The following table lists 11 crystals that contain germanium together with their density and mean nearest-neighbour distance, values that were obtained from PET-OMAD-S calculations carried out in UPET. The mean atomic mass listed in the table is not a result of the calculations but follows directly from the chemical formula.

```
crystal            mean atomic mass (u)  density (g/cm³)  mean nearest-neighbour distance (Å)
GePb4C (P3m1)                       152             9.51                                2.612
WMoSi2Ge2 (Cm)                       80             9.46                                2.620
HfTiGe2 (Pmma)                       93             9.09                                2.682
RuGeSe4 (Cmmm)                       82             6.27                                2.467
Ge2TeS (P4/mmm)                      76             5.57                                2.829
Si2Ge4SnPb (I-4)                     84             5.56                                2.475
GeSb2Te2S2 (Imm2)                    91             5.53                                2.599
Si2Ge3Pb (Pmn2_1)                    80             5.50                                2.431
Mg4Si3GeSe12 (R3)                    60             4.69                                2.454
Si5Ge3 (Pmm2)                        45             3.56                                2.373
Si3Ge (R3m)                          39             3.16                                2.362
```

The mean nearest-neighbour distance and the density broadly move together in this set, so that crystals with a larger mean nearest-neighbour distance mostly show a higher density as well. Ge2TeS runs against this tendency: its mean nearest-neighbour distance of 2.829 Å is larger than that of GePb4C (2.612 Å), yet its density, 5.57 g/cm³, is lower than the 9.51 g/cm³ found for GePb4C.

The highest density in the table is found for GePb4C, namely 9.51 g/cm³, and the lowest for Si3Ge, namely 3.16 g/cm³. Although the mean nearest-neighbour distance of GePb4C (2.612 Å) is almost identical to that of GeSb2Te2S2 (2.599 Å), the two differ markedly in density, with 9.51 g/cm³ against 5.53 g/cm³. These results say nothing about whether each crystal can be made in practice, and some of the structures considered are purely hypothetical.